Below are 8 crystals of space group P-3m1 with their elastic constant C13, Debye temperature, c-axis lattice thermal conductivity at 300 K and linear thermal expansion coefficient at 300 K. The values come from PBEsol calculations in Quantum ESPRESSO 7.5.

| crystal | C13 (GPa) | elastic Debye temperature (K) | c-axis lattice thermal conductivity at 300 K (W/(m K)) | linear thermal expansion at 300 K (×10⁻⁶/K) |
|---|---|---|---|---|
| Sc2AlN3 | 97 | 925.4 | 22 | 8 |
| Sc2GaN3 | 102 | 714.0 | 8 | 9 |
| AlIn2N3 | 96 | 588.3 | 8 | 10 |
| La2SeO2 | 69 | 344.5 | 9 | 9 |
| CaCd2P2 | 34 | 325.8 | 3 | 14 |
| CaZn2As2 | 32 | 325.5 | 3 | 14 |
| CaCd2As2 | 31 | 268.0 | 2 | 15 |
| La2S3 | 52 | 240.0 | 3 | 11 |

Of all the entries, CaCd2As2 has the largest linear thermal expansion coefficient at 300 K, at 15 ×10⁻⁶/K. The smallest is that of Sc2AlN3, at 8 ×10⁻⁶/K. There is a general tendency for the c-axis lattice thermal conductivity at 300 K to decrease as the linear thermal expansion coefficient at 300 K increases. The mean linear thermal expansion coefficient at 300 K is 14 ×10⁻⁶/K over the 3 crystals that contain calcium and 9 ×10⁻⁶/K over the remainder.